### Ionisation energy, minimum direct gap and electron affinity of films with (110) faces: Calculated Values

The ionisation energy, minimum direct gap and electron affinity of 7 films with (110) faces were computed in PySCF 2.15.1 at the LDA level and are listed here. All calculations use structures previously relaxed with r2SCAN.

```json
[
  {"crystal": "GeO2(110)", "crystal structure": "I-42d", "film": "9.0 Å", "ionisation energy (eV)": 8.23, "minimum direct gap (eV)": 2.280, "electron affinity (eV)": 5.974},
  {"crystal": "HfSnS4(110)", "crystal structure": "Imma", "film": "7.7 Å", "ionisation energy (eV)": 6.42, "minimum direct gap (eV)": 0.779, "electron affinity (eV)": 5.655},
  {"crystal": "Cd3SeS2(110)", "crystal structure": "Cmc2_1", "film": "18.8 Å", "ionisation energy (eV)": 5.99, "minimum direct gap (eV)": 1.113, "electron affinity (eV)": 4.878},
  {"crystal": "HgSe(110)", "crystal structure": "zinc blende", "film": "8.7 Å", "ionisation energy (eV)": 5.43, "minimum direct gap (eV)": 0.596, "electron affinity (eV)": 4.837},
  {"crystal": "CdSe(110)", "crystal structure": "zinc blende", "film": "6.6 Å", "ionisation energy (eV)": 5.83, "minimum direct gap (eV)": 1.392, "electron affinity (eV)": 4.439},
  {"crystal": "TlI(110)", "crystal structure": "CsCl type", "film": "14.9 Å", "ionisation energy (eV)": 5.67, "minimum direct gap (eV)": 1.797, "electron affinity (eV)": 4.119},
  {"crystal": "SrH2(110)", "crystal structure": "fluorite", "film": "8.3 Å", "ionisation energy (eV)": 3.59, "minimum direct gap (eV)": 1.305, "electron affinity (eV)": 2.284}
]
```

The ionisation energy and the electron affinity mostly rise together across the table. The tendency fails for CdSe(110) and HgSe(110). Although CdSe(110) has the higher ionisation energy, 5.83 eV against 5.43 eV, its electron affinity of 4.439 eV is smaller than the 4.837 eV of HgSe(110).